Elastic constant C13, Poisson's ratio, elastic constant C11 and elastic constant C12 of crystals that contain phosphorus

For this part of the report, 11 crystals that contain phosphorus were calculated with PET-MAD-S 1.6+D3(BJ) in UPET, and their elastic constant C13, Poisson's ratio, elastic constant C11 and elastic constant C12 are given in the table.

\begin{tabular}{lrrrr}
\hline
crystal & C13 (GPa) & Poisson's ratio & C11 (GPa) & C12 (GPa) \\
\hline
CaAlPO (P6\_3mc) & 53 & 0.253 & 160.6 & 56 \\
Ga3In2As4P (R3m) & 33 & 0.269 & 113.7 & 39 \\
Al3GaPN3 (P6\_3mc) & 97 & 0.274 & 283.9 & 113 \\
AlGa3In3P7 (R3m) & 40 & 0.275 & 132.8 & 47 \\
GaIn5P6 (P-4m2) & 55 & 0.292 & 120.4 & 30 \\
In6As5P (P3m1) & 33 & 0.306 & 97.0 & 46 \\
AlTlAsP (P3m1) & 35 & 0.308 & 105.0 & 50 \\
InP (wurtzite) & 37 & 0.308 & 109.8 & 52 \\
Al2InP2N (P3m1) & 63 & 0.318 & 130.9 & 68 \\
Mg3SbP (P3m1) & 28 & 0.370 & 88.7 & 54 \\
CdHgPCl (R3m) & 13 & 0.371 & 83.9 & 50 \\
\hline
\end{tabular}

- I found that a higher elastic constant C11 usually went together with a lower Poisson's ratio.
- This did not hold for Al2InP2N and In6As5P. The elastic constant C11 of Al2InP2N was higher, 130.9 GPa against 97.0 GPa, yet its Poisson's ratio was higher, 0.318 against 0.306.
- Splitting the table into the 4 crystals that contain gallium and the rest gave a mean Poisson's ratio of 0.278 for the first group and 0.319 for the second.